Density, volume per atom and Fermi velocity for a set of crystals that contain iridium

Calculated density, volume per atom and Fermi velocity are tabulated for 14 crystals that contain iridium. Calculations were done with vdW-DF-cx in SIESTA 5.4.2.

```
crystal      structure  density (g/cm³)  volume per atom (Å³)  mean Fermi velocity (×10⁵ m/s)
TaIr3       Cu3Au type             21.3                14.752                           6.175
HfIr3       Cu3Au type             20.6                15.237                           5.077
NbIr3       Cu3Au type             18.9                14.730                           6.129
RhIr            P4/mmm             17.7                13.868                           6.104
CuIr              R-3m             16.3                13.042                           3.745
CuIr            P4/mmm             16.2                13.079                           3.374
NbIr            P4/mmm             15.1                15.666                           6.266
MgIr2Ge        Heusler             13.9                14.356                           3.078
AlIr         CsCl type             13.4                13.566                           4.012
Co2AgIr         P4/mmm             13.2                13.100                           2.883
InCuAgIr          Pmmm             12.7                15.595                           6.789
NiIrSi    half-Heusler             11.0                14.003                           3.794
PdIrO2            R-3m             11.0                12.518                           3.008
LiIn2Ir        Heusler             10.3                17.243                           8.770
```

The highest Fermi velocity is found for LiIn2Ir (8.770 ×10⁵ m/s), the lowest for Co2AgIr (2.883 ×10⁵ m/s). A higher Fermi velocity mostly goes with a larger volume per atom here. The trend is not followed by AlIr and MgIr2Ge. The Fermi velocity of AlIr is higher (4.012 ×10⁵ m/s, against 3.078 ×10⁵ m/s for MgIr2Ge), while the volume per atom of AlIr, at 13.566 Å³, is smaller than the 14.356 Å³ of MgIr2Ge. One more exception concerns NbIr3 and HfIr3. The Fermi velocity is higher for NbIr3 (6.129 ×10⁵ m/s) than for HfIr3 (5.077 ×10⁵ m/s), while the volume per atom of NbIr3 (14.730 Å³) is smaller than that of HfIr3 (15.237 Å³).